Table of work function and density of states near the Fermi level for films with (010) faces

These are my RPBE results from VASP for 17 films with (010) faces, listing the work function and density of states near the Fermi level of each. The structures were relaxed beforehand with PBE, not with the method used for these values.

```
crystal,crystal structure,film,work function (eV),DOS within 0.2 eV of the Fermi level (states/eV per atom)
YNbSi4(010),Amm2,7.3 Å,4.276,0.585
TaNbWC3(010),Imm2,8.9 Å,3.651,0.618
Ni2SiGe(010),Pmc2_1,5.8 Å,4.182,0.648
Nb5V2Mn3(010),–,"11 Å, V at the surface",4.485,1.093
AuPdSn8(010),C222,17.7 Å,3.859,0.461
LiBC5(010),Amm2,3.8 Å,5.593,0.175
Ta2AsP(010),Imm2,8.5 Å,4.590,0.663
Nb5Mn3Fe2(010),–,"11 Å, Fe at the surface",4.099,1.015
CoNiGe2(010),Pmn2_1,10.7 Å,4.514,0.831
Ta2WMoSi8(010),Cmm2,12.0 Å,4.233,0.458
TaW(010),Cmmm,4.6 Å,4.576,1.277
NbW2(010),Cmmm,9.1 Å,4.465,0.780
Ti2NbN3(010),Immm,8.6 Å,2.676,0.531
TiMo(010),Cmmm,21.0 Å,4.457,1.224
W3Si4Ge2(010),C2/m,9.2 Å,4.293,0.575
PtSi(010),Pnma,7.3 Å,4.773,0.398
ZrTiSi2(010),Pmc2_1,15.5 Å,3.629,0.643
```

The density of states near the Fermi level tells you little about the work function in this table. I don't see a consistent pattern. Taking only the 3 crystals that contain titanium, the average work function is 3.587 eV. The remaining crystals average 4.399 eV.